The lattice parameter c and band gap of crystals of space group R3c that contain oxygen

In this section we turn to 7 crystals of space group R3c that contain oxygen, whose lattice parameter c and band gap were calculated with vdW-DF-cx using SIESTA 5.4.2 and are set out in the table below.

```
crystal   c (Å)  band gap (eV)
LiNbO3   13.837            3.3
NaNbO3   13.704            2.4
CrSbO3   13.348            1.2
CrFeO3   13.387            0.5
CrCoO3   13.276            0.2
RuSbO3   12.184            0.0
VCrO3    13.292            0.0
```

The largest lattice parameter c in the table belongs to LiNbO3 and the smallest to RuSbO3, the two values being 13.837 Å and 12.184 Å. The lattice parameter c and the band gap tend to go together: where the lattice parameter c is larger, the band gap is mostly larger as well. Compare CrFeO3 and CrSbO3. Although the lattice parameter c of CrFeO3 is larger (13.387 Å against 13.348 Å), its band gap (0.5 eV) is smaller than the 1.2 eV of CrSbO3.